Using VASP, the volumes per atom of the 10 crystals that contain carbon collected in this table were computed with PBE. Unlike the other columns, the mean atomic mass comes from the formula alone, not from the calculations.

| crystal | mean atomic mass (u) | volume per atom (Å³) |
|---|---|---|
| W3C2 (R-3c) | 115.11 | 11.87 |
| Bi2CS3 (Amm2) | 87.69 | 24.58 |
| Ru2C (P6/mmm) | 71.38 | 12.58 |
| CaC (P4/mmm) | 26.04 | 15.14 |
| Si3C (Cmcm) | 24.07 | 14.13 |
| TiC3 (ReO3 type) | 20.98 | 16.58 |
| SiC4 (Im-3m) | 15.23 | 8.39 |
| BC (Ima2) | 11.41 | 7.49 |
| B5C2 (C2/m) | 11.15 | 6.90 |
| BeC (P-1) | 10.51 | 6.70 |

Moving to entries with a higher mean atomic mass, one usually finds that the volume per atom is larger as well. This does not hold for W3C2 compared with TiC3. With a higher mean atomic mass, 115.11 u versus 20.98 u, W3C2 nonetheless has a smaller volume per atom, 11.87 Å³ versus 16.58 Å³. With 24.58 Å³, Bi2CS3 shows the largest volume per atom in the table, while the smallest volume per atom, 6.70 Å³, belongs to BeC.